**Work function and density of states near the Fermi level of films that contain titanium**

Below are work function and density of states near the Fermi level for 20 films that contain titanium. These are calculated values, obtained with HSE06 in the unnamed plane-wave code. All structures had first been relaxed using r2SCAN.

```
crystal	crystal structure	film	work function (eV)	DOS within 0.2 eV of the Fermi level (states/eV per atom)
TiSi2(110)	Fddd	4.1 Å	3.841	0.174
TiNb2Mo3(110)	P4/mmm	9.0 Å	4.581	0.757
Ti4Al3(0001)	P6_3/m	9.0 Å	4.371	0.578
TiMo8(100)	I4/mmm	9.4 Å	4.057	0.522
Ti2GaC(10-10)	P6_3/mmc	13.2 Å	3.739	0.358
Ti3Al2Mo(10-10)	P-3m1	7.7 Å	3.998	0.549
Ti2Pd(101)	I4/mmm	8.8 Å	3.205	0.662
Ti3Sn(10-10)	P6_3/mmc	5.1 Å	4.474	1.135
Ti4CO(110)	I4_1md	7.4 Å	3.204	0.637
Ti5Ru4W(110)	P4/mmm	8.6 Å	4.658	0.596
TiB2(10-11)	P6/mmm	10.1 Å	4.554	0.222
TiSe(11-20)	NiAs type	8.4 Å	3.676	0.388
Ti2N(101)	rutile	10.2 Å	2.994	0.583
TiAl5Ru6(010)	Cmmm	6.3 Å	4.755	0.426
TiRu2Si(110)	Heusler	10.5 Å	4.234	0.275
Ti3In3Ir2(10-10)	P-62m	6.3 Å	4.338	0.453
TiAlCu2(110)	Heusler	6.3 Å	4.583	0.568
Ti2MoGe2(101)	P4/mbm	12.3 Å	3.998	0.408
Ti2CoNi2Si4(11-20)	P3m1	3.8 Å	4.216	0.415
TiV2C2(11-20)	R-3m	7.3 Å	3.494	0.350
```

No clear link between the density of states near the Fermi level and the work function is seen here.